# Results for crystals of space group P3m1: lattice parameter a, effective electron mass, effective hole mass and minimum direct gap

Calculated values of lattice parameter a, effective electron mass, effective hole mass and minimum direct gap are given below for 6 crystals of space group P3m1. All calculations were performed with RPBE in VASP 6.6.1.

| crystal | a (Å) | electron mass (mₑ) | hole mass (mₑ) | minimum direct gap (eV) |
|---|---|---|---|---|
| Zn2TeSe | 4.272 | 0.1 | 0.21 | 0.493 |
| GaBSbP | 3.815 | 0.4 | 0.21 | 0.751 |
| B2PN | 2.915 | 0.4 | 0.33 | 0.849 |
| ZrSiC2 | 3.353 | 0.6 | 0.79 | 0.851 |
| AlBSbP | 3.812 | 0.3 | 0.25 | 1.043 |
| AlBP2 | 3.544 | 0.3 | 0.41 | 1.179 |

Where the lattice parameter a is larger, the effective hole mass is usually smaller. One exception is given by ZrSiC2 and B2PN, with values of lattice parameter a of 3.353 Å and 2.915 Å and values of effective hole mass of 0.79 mₑ and 0.33 mₑ. Here the crystal with the larger lattice parameter a, ZrSiC2, has the larger effective hole mass.